**Computed work function, density of states near the Fermi level and surface energy across films that contain thallium**

So far, 6 films that contain thallium have been calculated with PBEsol in the unnamed plane-wave code, and their work function, density of states near the Fermi level and surface energy are listed in the table.

```
crystal,crystal structure,film,work function (eV),DOS within 0.2 eV of the Fermi level (states/eV per atom),surface energy (J/m²)
TlCu2Se2(100),I4/mmm,5.7 Å,5.15,0.5,0.4
TlNi2S2(101),I4/mmm,7.1 Å,4.84,1.0,0.5
TlCu2Te2(100),I4/mmm,3.9 Å,4.96,0.5,0.3
VTl2CS(11-20),P-6m2,5.2 Å,3.88,0.6,0.6
Tl2Au(101),I4/mcm,11.1 Å,3.81,0.4,0.4
ThTl3(111),Cu3Au type,5.5 Å,3.65,1.0,0.9
```

At 5.15 eV, the work function of TlCu2Se2(100) is the largest in the set, while ThTl3(111) comes lowest with 3.65 eV. With some exceptions, the crystals whose surface energy is higher show a smaller work function. The trend does not hold for TlNi2S2(101) and Tl2Au(101). Although TlNi2S2(101) has the higher surface energy (0.5 J/m² against 0.4 J/m²), its work function is larger: 4.84 eV against 3.81 eV.